### Gap between filled and empty levels and maximum shift of a host atom of point defects in crystals that contain selenium

I ran r2SCAN calculations in VASP for 12 point defects in crystals that contain selenium, and the table gives the resulting gap between filled and empty levels and maximum shift of a host atom.

| crystal | crystal structure | defect | gap between filled and empty levels (eV) | max. shift of a host atom (Å) |
|---|---|---|---|---|
| Cd5Se2S3 | R3m | Se vacancy (site 2 of 2), cell of 29 atoms | 1.4 | 0.554 |
| Cd3HgSeS3 | P3m1 | Se interstitial, cell of 33 atoms | 0.6 | 1.258 |
| Ge4Te3Se | Pm | Se-on-Te antisite (site 1 of 2), cell of 32 atoms | 0.5 | 0.137 |
| Cd4HgTe3Se2 | Imm2 | Hg-on-Cd antisite (site 2 of 4), cell of 30 atoms | 0.5 | 0.038 |
| Cd4Hg2Se3S3 | P3m1 | Se-on-S antisite (next to 1 Cd and 3 Hg), cell of 36 atoms | 0.4 | 0.100 |
| GeSnSeS | R3m | Se interstitial, cell of 29 atoms | 0.3 | 1.023 |
| ZrSnSe2S2 | Cm | S interstitial, cell of 25 atoms | 0.1 | 1.696 |
| ZnHgTeSe | P3m1 | Hg interstitial, cell of 37 atoms | 0.0 | 0.222 |
| Al4CdP4Se | R3m | Al-on-P antisite (site 1 of 4), cell of 40 atoms | 0.0 | 0.221 |
| MgSn2Se2S | P-3m1 | Sn-on-S antisite, cell of 24 atoms | 0.0 | 0.158 |
| Pb5Se2S3 | R-3m | Pb vacancy (site 3 of 3), cell of 29 atoms | 0.0 | 0.162 |
| CdPbTeSe | R3m | Li interstitial, cell of 29 atoms | 0.0 | 0.223 |

In this table the gap between filled and empty levels and the maximum shift of a host atom showed no clear relation. The smallest maximum shift of a host atom belonged to the Hg-on-Cd antisite in Cd4HgTe3Se2 (0.038 Å) and the largest maximum shift of a host atom to the S interstitial in ZrSnSe2S2 (1.696 Å).